Point defects in crystals that contain germanium compared by maximum atomic spin moment and gap between filled and empty levels

Each row is one of 13 point defects in crystals that contain germanium, with its calculated maximum atomic spin moment and gap between filled and empty levels. The method was r2SCAN, and the program was VASP. Before these calculations, each structure was relaxed with PBE.

| crystal | crystal structure | defect | max. spin moment of an atom (μB) | gap between filled and empty levels (eV) |
|---|---|---|---|---|
| SiGe | P-6m2 | Fe-doped, cell of 36 atoms | 3.113 | 0.000 |
| ZnGeO3 | R-3 | 25% Cr | 2.205 | 0.000 |
| Ge3N4 | P6_3/m | V-doped, cell of 28 atoms | 0.957 | 0.639 |
| Si3GeO8 | Cmmm | 6.25% N | 0.610 | 1.828 |
| Zr3GeO8 | I-42m | Zr vacancy (8-fold site), cell of 23 atoms | 0.551 | 0.000 |
| Si5GeN8 | R-3m | Si vacancy (6-fold site), cell of 27 atoms | 0.485 | 0.000 |
| Si3Ge3N8 | C2 | 12.5% O | 0.358 | 0.000 |
| BaHgGeSe4 | Ama2 | B-doped, cell of 28 atoms | 0.284 | 0.343 |
| Ge2N2O | Cmc2_1 | 25% H | 0.194 | 0.346 |
| SiGeO4 | I-4 | Al-doped, +2.25% biaxial strain in the (001) plane, cell of 24 atoms | 0.190 | 0.000 |
| Mg2SiGeO6 | R3 | Mg-on-Ge antisite, cell of 40 atoms | 0.163 | 0.000 |
| HfGe2SnO8 | I-4 | Ga-doped, cell of 48 atoms | 0.099 | 0.000 |
| Si3Ge2C | P3m1 | Ge vacancy (site 1 of 4), cell of 35 atoms | 0.000 | 0.000 |

In this table the maximum atomic spin moment neither rises nor falls with the gap between filled and empty levels in any clear way. At the top for maximum atomic spin moment stands Fe-doped SiGe, with 3.113 μB. At the bottom stands the Ge vacancy in Si3Ge2C, with 0.000 μB.